## Longitudinal speed of sound, product of resistivity and mean free path, phonon-limited resistivity at 300 K and shear modulus across crystals of space group P3m1

The following table collects calculated values of the longitudinal speed of sound, product of resistivity and mean free path, phonon-limited resistivity at 300 K and shear modulus for 10 crystals of space group P3m1. Each value was obtained with PBEsol, as implemented in the unnamed code.

| crystal | longitudinal speed of sound (km/s) | resistivity × mean free path (×10⁻¹⁶ Ω m²) | resistivity from phonons at 300 K (μΩ cm) | shear modulus (GPa) |
|---|---|---|---|---|
| AlCuPt2 | 4.649 | 11.9 | 6.5 | 77 |
| Ta2V2CN | 6.170 | 12.4 | 22.1 | 131 |
| HfMoCO | 6.217 | 22.8 | 60.7 | 127 |
| NiRhRu2 | 6.337 | 5.6 | 12.0 | 135 |
| Al3CoRh | 6.638 | 8.8 | 19.3 | 72 |
| ZrHfCN | 6.694 | 13.9 | 26.4 | 155 |
| TaNbMoP3 | 6.808 | 17.9 | 24.4 | 134 |
| ZrHfTiN3 | 7.421 | 8.2 | 17.1 | 172 |
| VMoSiC | 7.712 | 11.6 | 52.7 | 114 |
| NbMo2CN2 | 8.586 | 13.4 | 26.6 | 216 |

Crystals with a larger product of resistivity and mean free path tend to have a higher phonon-limited resistivity at 300 K as well. The tendency does not hold for TaNbMoP3 and VMoSiC: TaNbMoP3 has the larger product of resistivity and mean free path, 17.9 ×10⁻¹⁶ Ω m² against 11.6 ×10⁻¹⁶ Ω m², but a lower phonon-limited resistivity at 300 K, 24.4 μΩ cm against 52.7 μΩ cm. The tendency is broken once more by AlCuPt2 in comparison with Al3CoRh. Of the two, AlCuPt2 shows the larger product of resistivity and mean free path, 11.9 ×10⁻¹⁶ Ω m² as opposed to 8.8 ×10⁻¹⁶ Ω m². Its phonon-limited resistivity at 300 K of 6.5 μΩ cm is lower than that of Al3CoRh, which is 19.3 μΩ cm. The product of resistivity and mean free path ranges from 5.6 ×10⁻¹⁶ Ω m² for NiRhRu2 to 22.8 ×10⁻¹⁶ Ω m² for HfMoCO. Averaged over the 4 crystals that contain molybdenum, the product of resistivity and mean free path is 16.4 ×10⁻¹⁶ Ω m². The remaining crystals average 10.1 ×10⁻¹⁶ Ω m².

Whether each of these crystals can actually be made is not shown by such calculations. Some are known only on paper.